### Computed outward shift of the neighbours, density of states near the Fermi level and maximum shift of a host atom for carbon vacancies

Here we compare 14 carbon vacancies by their outward shift of the neighbours, density of states near the Fermi level and maximum shift of a host atom. Every value comes from a PBE calculation in VASP 6.6.1.

```
crystal    crystal structure                                               defect  mean outward shift of neighbours (Å)  DOS within 0.4 eV of the Fermi level (states/eV per atom)  max. shift of a host atom (Å)
Ta2NbC3                P-3m1           C vacancy (next to 6 Ta), cell of 23 atoms                                 0.029                                                        0.4                           0.04
Hf2Ti2CN3               R-3m                          C vacancy, cell of 31 atoms                                 0.046                                                        0.4                           0.05
NbC              zinc blende                          C vacancy, cell of 31 atoms                                -0.008                                                        0.5                           0.07
ZrHf3C4                 R-3m  C vacancy (next to 3 Hf and 3 Zr), cell of 31 atoms                                 0.072                                                        0.2                           0.08
Ti3CN2                 P-3m1                          C vacancy, cell of 23 atoms                                 0.076                                                        0.4                           0.08
TaNbC2                 P-6m2           C vacancy (next to 6 Nb), cell of 31 atoms                                 0.076                                                        0.3                           0.08
Ti2InC              P6_3/mmc                          C vacancy, cell of 31 atoms                                 0.081                                                        0.5                           0.08
W2C                    P-31m            C vacancy (site 2 of 2), cell of 26 atoms                                -0.078                                                        0.5                           0.08
Ti2CN                   R-3m                          C vacancy, cell of 27 atoms                                 0.111                                                        0.3                           0.11
HfTi5C3N3                 Pm            C vacancy (site 2 of 3), cell of 23 atoms                                 0.073                                                        0.3                           0.12
ZrTa2C3                 Pmmm            C vacancy (site 4 of 4), cell of 23 atoms                                 0.105                                                        0.3                           0.16
Si3C2                   R-3m            C vacancy (site 2 of 2), cell of 39 atoms                                -0.022                                                        0.2                           0.19
MgHgB4C4                P2/m            C vacancy (site 1 of 2), cell of 39 atoms                                 0.505                                                        0.2                           0.80
Si7C3                    R3m            C vacancy (site 3 of 3), cell of 29 atoms                                -0.243                                                        0.2                           1.39
```

The outward shift of the neighbours ranges from -0.243 Å for the C vacancy in Si7C3 up to 0.505 Å for the C vacancy in MgHgB4C4. This set of crystals reveals no clear connection between the maximum shift of a host atom and the outward shift of the neighbours.